This table gives the maximum shift of a host atom and outward shift of the neighbours of 15 silicon vacancies in crystals that contain germanium. All values were calculated with PBEsol using the unnamed code.

\begin{tabular}{lrrrr}
\hline
crystal & crystal structure & defect & max. shift of a host atom (Å) & mean outward shift of neighbours (Å) \\
\hline
Ge2SiN4 & Pm & Si vacancy (site 2 of 2), cell of 41 atoms & 0.205 & 0.098 \\
Si3GeO8 & C2 & Si vacancy (site 2 of 2), cell of 23 atoms & 0.521 & -0.219 \\
Si3Ge & P3m1 & Si vacancy (site 2 of 9), cell of 47 atoms & 0.321 & -0.268 \\
Ni4SiGe3 & Pm & Si vacancy, cell of 31 atoms & 0.158 & 0.068 \\
SiGe2Sn & P-4m2 & Si vacancy, cell of 31 atoms & 0.450 & -0.403 \\
Ti2Pt2SiGe & R3m & Si vacancy, cell of 23 atoms & 0.076 & 0.068 \\
Si2Ge & Cm & Si vacancy (site 3 of 8), cell of 23 atoms & 0.357 & -0.173 \\
Pd6Si2Ge & P3 & Si vacancy (site 2 of 2), cell of 26 atoms & 0.224 & -0.054 \\
Si2Ge3Sn & P3m1 & Si vacancy (site 2 of 2), cell of 23 atoms & 0.476 & -0.245 \\
HfSi4GeN8 & Pm & Si vacancy (site 2 of 4), cell of 41 atoms & 0.233 & 0.104 \\
Pd5PtSi2Ge & Pm & Si vacancy (next to 8 Pd and 1 Pt), cell of 26 atoms & 0.194 & 0.036 \\
SiGe3O8 & C2/m & Si vacancy, cell of 47 atoms & 0.160 & 0.122 \\
Si11Ge3 & Cm & Si vacancy (site 9 of 11), cell of 55 atoms & 0.468 & -0.354 \\
Th2SiGeO8 & I-4m2 & Si vacancy, cell of 47 atoms & 0.165 & 0.099 \\
Si5Ge3 & Amm2 & Si vacancy (site 3 of 4), +1\% biaxial strain in the (100) plane, cell of 31 atoms & 0.367 & -0.145 \\
\hline
\end{tabular}

In general, the maximum shift of a host atom is smaller where the outward shift of the neighbours is larger, though not in every case. The tendency does not hold for the Si vacancy in HfSi4GeN8 and the Si vacancy in Ni4SiGe3. The outward shift of the neighbours of the Si vacancy in HfSi4GeN8 is larger (0.104 Å, against 0.068 Å for the Si vacancy in Ni4SiGe3). Its maximum shift of a host atom is larger (0.233 Å, against 0.158 Å). Of the crystals in the table, the Si vacancy in SiGe3O8 has the largest outward shift of the neighbours (0.122 Å) and the Si vacancy in SiGe2Sn the smallest (-0.403 Å).